The table lists the volume per atom and shear modulus of 7 crystals that contain selenium, all calculated with PET-OMAD-S in UPET.

```
crystal,volume per atom (Å³),shear modulus (GPa)
NaLiSe (half-Heusler),22.2,10.8
LiZnPTeSe3 (P1),25.7,10.8
Na3AsSe2S2 (P2_1),22.9,9.8
MgZn3Se4 (Cc),23.3,22.3
MgCd4SeS4 (I-4m2),24.9,16.0
Sn2Pb2TeSeS2 (Pm),28.0,16.0
Al2Ga2Se5S (Cm),21.5,23.6
```

The volume per atom spans from 21.5 Å³ for Al2Ga2Se5S to 28.0 Å³ for Sn2Pb2TeSeS2. We find no clear link between the volume per atom and the shear modulus for this set of crystals.